# The elastic constant C44, mean nearest-neighbour distance, elastic constant C11 and formation energy of crystals of space group R3m

The following table gathers 10 crystals of space group R3m. For each of them, the elastic constant C44, mean nearest-neighbour distance, elastic constant C11 and formation energy were obtained by calculation with MACE-MPA-0 in MACE 0.3.16.

```
crystal	C44 (GPa)	mean nearest-neighbour distance (Å)	C11 (GPa)	formation energy (eV/atom)
Cs4ZnAsP	0.28	3.03	20.2	-0.39
Li4InAu2Sn	20.44	2.82	101.7	-0.51
Ga3InSb4	19.79	2.71	82.5	-0.14
Al2Ga2InSb5	19.80	2.70	84.0	-0.15
Mg2Zn2Te3Se	14.27	2.67	66.2	-0.72
TiNbCo8W2	86.66	2.46	349.3	-0.10
Al5Sb2P3	29.98	2.45	121.3	-0.37
LiGaS2	0.79	2.43	96.7	-0.86
ZnAlPSe	28.07	2.39	125.3	-0.65
SrTiO2	32.70	2.06	138.4	-2.44
```

- As a broad tendency, the crystals with the higher elastic constant C44 are also those with the higher elastic constant C11, but the tendency admits exceptions.
- One departure from the rule is found in Ga3InSb4, whose elastic constant C44 of 19.79 GPa is higher than the 0.79 GPa of LiGaS2, while its elastic constant C11 of 82.5 GPa is lower than the 96.7 GPa of LiGaS2.
- The elastic constant C11 spans a range from 20.2 GPa for Cs4ZnAsP up to 349.3 GPa for TiNbCo8W2.